Computed density, mean nearest-neighbour distance and band gap for crystals of four elements

The table below lists the density, mean nearest-neighbour distance and band gap of 6 crystals of four elements, as calculated with PBEsol in the unnamed plane-wave code.

| crystal | density (g/cm³) | mean nearest-neighbour distance (Å) | band gap (eV) |
|---|---|---|---|
| Al3NiPtRh (P4mm) | 9.26 | 2.54 | 0.000 |
| Sr2CuTeO6 (I4/m) | 6.16 | 2.08 | 0.306 |
| Al2In2AsP3 (Cm) | 4.02 | 2.43 | 1.273 |
| Sr2MnGeO6 (P-3m1) | 5.36 | 2.06 | 1.310 |
| Zn3AlInO6 (R3m) | 5.73 | 1.95 | 1.313 |
| La2AlGaO6 (R-3) | 6.95 | 2.01 | 4.266 |

In general, the larger the mean nearest-neighbour distance, the smaller the band gap, with some exceptions. The comparison of Al2In2AsP3 with Sr2CuTeO6 runs against this tendency. Although the mean nearest-neighbour distance of Al2In2AsP3 is larger, at 2.43 Å compared with 2.08 Å, its band gap of 1.273 eV is larger than the 0.306 eV of Sr2CuTeO6. At the upper end of the range, La2AlGaO6 reaches a band gap of 4.266 eV. At the lower end stands Al3NiPtRh, with 0.000 eV.